This table gathers calculated work function, density of states near the Fermi level and surface energy for 14 films that contain carbon. The calculations were done in Quantum ESPRESSO 7.5 with PBEsol.

```
crystal           crystal structure    film  work function (eV)  DOS within 0.2 eV of the Fermi level (states/eV per atom)  surface energy (J/m²)
TiC(001)                  rock salt   8.6 Å                4.51                                                       0.18                   1.93
Si9C(100)                      Imm2   7.3 Å                4.89                                                       0.26                   1.40
NbSiC2(11-20)                   R3m   4.8 Å                4.33                                                       0.27                   1.99
WSiC2(11-20)                 P6_3mc   7.7 Å                4.74                                                       0.30                   2.18
ZrHf4C5(100)                   C2/m  14.1 Å                3.86                                                       0.39                   4.25
Ta2NbC3(001)                   Immm  14.2 Å                4.22                                                       0.42                   3.71
Zr2Ti2CN3(11-20)                R3m   6.3 Å                3.20                                                       0.42                   3.01
Zr2CN(100)                   P4/nmm   6.5 Å                3.09                                                       0.46                   3.26
Ti2V2CN(100)                   C2/m  10.2 Å                3.58                                                       0.73                   2.72
Nb2CN(11-20)                  P-6m2   4.5 Å                3.98                                                       0.74                   3.04
ScC(001)                  rock salt  13.9 Å                4.38                                                       0.75                   1.48
V2C(10-10)                CdI2 type   9.9 Å                3.30                                                       0.85                   3.62
V2AsC(11-20)               P6_3/mmc   7.7 Å                4.47                                                       0.87                   2.58
Ti2C(11-20)                    R-3m   7.6 Å                3.15                                                       1.03                   3.19
```

Crystals with a higher surface energy mostly have a smaller work function. Not every pair fits. Ta2NbC3(001) has a surface energy of 3.71 J/m² and Zr2Ti2CN3(11-20) one of 3.01 J/m², so the surface energy of Ta2NbC3(001) is higher, but the work function of Ta2NbC3(001) is larger: 4.22 eV, compared with 3.20 eV for Zr2Ti2CN3(11-20).

We find a further case in ZrHf4C5(100) and Ti2C(11-20). With 4.25 J/m², the surface energy of ZrHf4C5(100) is higher than the 3.19 J/m² of Ti2C(11-20), yet the work function of ZrHf4C5(100), 3.86 eV, is larger than that of Ti2C(11-20), 3.15 eV. Si9C(100) has the largest work function here, 4.89 eV, while Zr2CN(100) has the smallest work function, 3.09 eV.